The table below lists the maximum gap near the Fermi level, distance to the site's neighbours and change in volume per atom of 6 hydrogen-doped crystals that contain oxygen, as calculated with PBEsol in VASP.

```json
[
  {"crystal": "VPbO3", "crystal structure": "P4mm", "defect": "H-doped, cell of 30 atoms", "max. gap near the Fermi level (eV)": 1.30, "mean distance to neighbours (Å)": 1.79, "change in volume (%)": -5.2},
  {"crystal": "WO3", "crystal structure": "ReO3 type", "defect": "H-doped, cell of 32 atoms", "max. gap near the Fermi level (eV)": 0.60, "mean distance to neighbours (Å)": 1.93, "change in volume (%)": -0.4},
  {"crystal": "Ti3SiO8", "crystal structure": "P-4m2", "defect": "H-doped, cell of 24 atoms", "max. gap near the Fermi level (eV)": 3.32, "mean distance to neighbours (Å)": 1.78, "change in volume (%)": -0.4},
  {"crystal": "ZrO2", "crystal structure": "P2_1/c", "defect": "H-doped, cell of 24 atoms", "max. gap near the Fermi level (eV)": 3.65, "mean distance to neighbours (Å)": 2.13, "change in volume (%)": -0.1},
  {"crystal": "MgZnO2", "crystal structure": "C2/m", "defect": "H-doped, cell of 36 atoms", "max. gap near the Fermi level (eV)": 2.27, "mean distance to neighbours (Å)": 2.22, "change in volume (%)": 2.0},
  {"crystal": "GeO2", "crystal structure": "Pbcn", "defect": "H-doped, cell of 24 atoms", "max. gap near the Fermi level (eV)": 2.15, "mean distance to neighbours (Å)": 2.00, "change in volume (%)": 2.4}
]
```

For most entries, a larger distance to the site's neighbours is accompanied by a larger change in volume per atom. This does not hold for H-doped VPbO3 and H-doped Ti3SiO8. The distance to the site's neighbours of H-doped VPbO3 is larger (1.79 Å against 1.78 Å), but its change in volume per atom is smaller (-5.2 % against -0.4 %). In this set, the distance to the site's neighbours is largest for H-doped MgZnO2 and smallest for H-doped Ti3SiO8, with values of 2.22 Å and 1.78 Å.